### Calculated density and lattice parameter a of crystals of space group P3m1 that contain germanium

This table holds calculated density and lattice parameter a for 16 crystals of space group P3m1 that contain germanium. The calculations used Tersoff and were run in LAMMPS. Mean atomic masses are given from the formula and are not calculation results.

\begin{tabular}{lrrr}
\hline
crystal & density (g/cm³) & mean atomic mass (u) & a (Å) \\
\hline
Si15Ge & 2.54 & 31 & 3.85 \\
Si5Ge & 2.89 & 36 & 3.87 \\
Si3Ge & 3.16 & 39 & 3.88 \\
Si2Ge & 3.42 & 43 & 3.89 \\
Si5Ge3 & 3.55 & 45 & 3.90 \\
Si7Ge5 & 3.68 & 47 & 3.91 \\
SiGe & 3.93 & 50 & 3.92 \\
Si7Ge9 & 4.12 & 53 & 3.93 \\
Si5Ge7 & 4.18 & 54 & 3.93 \\
Si3Ge5 & 4.30 & 56 & 3.94 \\
SiGe2 & 4.42 & 58 & 3.95 \\
SiGe3 & 4.65 & 61 & 3.96 \\
SiGe5 & 4.89 & 65 & 3.97 \\
SiGe7 & 5.00 & 67 & 3.98 \\
SiGe11 & 5.11 & 69 & 3.99 \\
SiGe15 & 5.17 & 70 & 3.99 \\
\hline
\end{tabular}

Where the density is higher, the lattice parameter a is mostly larger too.